We calculated the defect formation energy, maximum shift of a host atom and density of states near the Fermi level of 6 point defects in crystals that contain carbon. The method was r2SCAN, and the program was the unnamed code. The results are in the table.

```
crystal    crystal structure                                      defect  defect formation energy (eV)  max. shift of a host atom (Å)  DOS within 0.4 eV of the Fermi level (states/eV per atom)
Ta2CN                 Cmc2_1           C-on-N antisite, cell of 32 atoms                           2.2                          0.014                                                      0.530
VSiC2                   P3m1            V interstitial, cell of 49 atoms                           1.0                          1.309                                                      0.416
Si3Ge3SnC               Pmm2         Ge-on-Sn antisite, cell of 32 atoms                          −0.6                          0.136                                                      0.104
Hf2Ti2C3N               R-3m                Hf vacancy, cell of 31 atoms                           8.5                          0.085                                                      0.241
Ta2Nb4C3                  Cm  Ta vacancy (site 2 of 2), cell of 26 atoms                           5.1                          0.106                                                      0.454
Si2Ge3C                 P3m1          Ge-on-C antisite, cell of 54 atoms                          −2.2                          0.289                                                      0.090
```

The maximum shift of a host atom was largest for the V interstitial in VSiC2 (1.309 Å) and smallest for the C-on-N antisite in Ta2CN (0.014 Å). We saw a tendency in the table. Where the defect formation energy was higher, the maximum shift of a host atom was mostly smaller.

Compare the V interstitial in VSiC2 with the Ge-on-Sn antisite in Si3Ge3SnC. The defect formation energy of the V interstitial in VSiC2 was 1.0 eV, that of the Ge-on-Sn antisite in Si3Ge3SnC was −0.6 eV. The maximum shift of a host atom came to 1.309 Å and 0.136 Å. So the maximum shift of a host atom of the V interstitial in VSiC2 was larger, against the tendency. The 3 crystals that contain silicon had a mean maximum shift of a host atom of 0.578 Å. The others averaged 0.068 Å. We treated neutral defects only. The energies refer to exchange of atoms with the pure elements.